This table contains 8 crystals of space group P3m1 together with their minimum optical phonon frequency, maximum zone-centre phonon frequency without LO shift and elastic constant C13. None of the values were taken from elsewhere, since I calculated all of them with PET-OMAD-S in UPET.

```
crystal     min. optical phonon at Γ (cm⁻¹)  max. phonon at Γ, no LO shift (cm⁻¹)  C13 (GPa)
Si2Sn3Pb3                                16                                   285      26.54
AlIn5As3P3                               31                                   353      34.65
InAu2Sb3                                 20                                   168      45.20
Al3AsPN                                  68                                   658      58.46
Si5Ge2SnC4                               52                                   794      85.97
AlB2PN2                                 204                                   953      88.16
TiNb2Mo3N6                               91                                   595     208.28
HfTaWN3                                 101                                   608     304.74
```

As far as I can see, the minimum optical phonon frequency tends to be higher where the maximum zone-centre phonon frequency without LO shift is higher, with some exceptions. I noticed at least one case that does not fit. With 794 cm⁻¹, the maximum zone-centre phonon frequency without LO shift of Si5Ge2SnC4 is higher than the 595 cm⁻¹ of TiNb2Mo3N6, but the minimum optical phonon frequency of Si5Ge2SnC4 is lower, at 52 cm⁻¹ against 91 cm⁻¹. I found the highest maximum zone-centre phonon frequency without LO shift for AlB2PN2, at 953 cm⁻¹, while the lowest belongs to InAu2Sb3, at 168 cm⁻¹.